## The band gap, effective electron mass and effective hole mass of crystals that contain sulfur, calculated

The table gives band gap, effective electron mass and effective hole mass for 9 crystals that contain sulfur, calculated with PBE in SIESTA 5.4.2. The structures had been relaxed beforehand with PBEsol.

\begin{tabular}{lrrr}
\hline
crystal & band gap (eV) & electron mass (mₑ) & hole mass (mₑ) \\
\hline
Zn4CdS5 (R3m) & 1.858 & 0.2 & 0.533 \\
Zn5CdTe5S (P3m1) & 0.480 & 0.1 & 0.296 \\
ZrHf3S8 (P1) & 0.958 & 0.6 & 0.365 \\
Zn3Cd2SeS4 (R3m) & 1.584 & 0.1 & 0.371 \\
ZrHf3S8 (I-42m) & 0.961 & 0.2 & 0.405 \\
MgZn2CdS4 (Amm2) & 2.227 & 0.2 & 0.529 \\
GaInS2 (Pmn2\_1) & 1.299 & 0.3 & 0.487 \\
NaInS2 (I-42d) & 2.173 & 0.3 & 0.674 \\
MgZn2CdS4 (P3m1) & 2.110 & 0.2 & 0.536 \\
\hline
\end{tabular}

The tendency is for the effective hole mass to be larger in crystals whose band gap is larger. Not every pair follows the tendency. MgZn2CdS4 (Amm2) has a larger band gap than MgZn2CdS4 (P3m1) (2.227 eV and 2.110 eV), but its effective hole mass is smaller (0.529 mₑ and 0.536 mₑ). Of the crystals listed, MgZn2CdS4 (Amm2) has the largest band gap (2.227 eV). The smallest belongs to Zn5CdTe5S (0.480 eV). Measured band gaps are usually larger than those from PBE.